Static permittivity and refractive index for a set of crystals of space group Pm

Calculations with r2SCAN+D3(BJ), carried out in the unnamed plane-wave code, provide the static permittivity and refractive index of the 8 crystals of space group Pm listed in the table below. It should be kept in mind that the mean atomic mass follows from the formula and is therefore not an outcome of the calculations.

| crystal | mean atomic mass (u) | static relative permittivity | long-wavelength refractive index |
|---|---|---|---|
| Zn3CdTe4 | 102 | 10.1 | 2.755 |
| SiC3N4 | 15 | 7.5 | 2.312 |
| Mg2ZnCdTe4 | 92 | 8.6 | 2.467 |
| Mg3CdTe4 | 87 | 7.8 | 2.336 |
| Au2C2SN2O | 62 | 5.1 | 2.116 |
| Na2C2SN2O | 18 | 6.6 | 1.573 |
| Si3CN4 | 19 | 8.5 | 2.275 |
| ScBr2Cl | 60 | 6.7 | 1.880 |

As a general tendency, rather than a rule, the crystals with a higher refractive index are also those with a higher static permittivity. SiC3N4 departs from this tendency: its refractive index is higher than that of Si3CN4 (2.312 against 2.275), yet its static permittivity is lower (7.5 against 8.5). Of the crystals in the table, Zn3CdTe4 has the highest refractive index (2.755) and Na2C2SN2O the lowest (1.573). The 3 crystals that contain tellurium have a mean refractive index of 2.519, against 2.031 for the remaining crystals.

Whether each of these crystals can actually be prepared is not determined by calculations of this type, and several exist only on paper.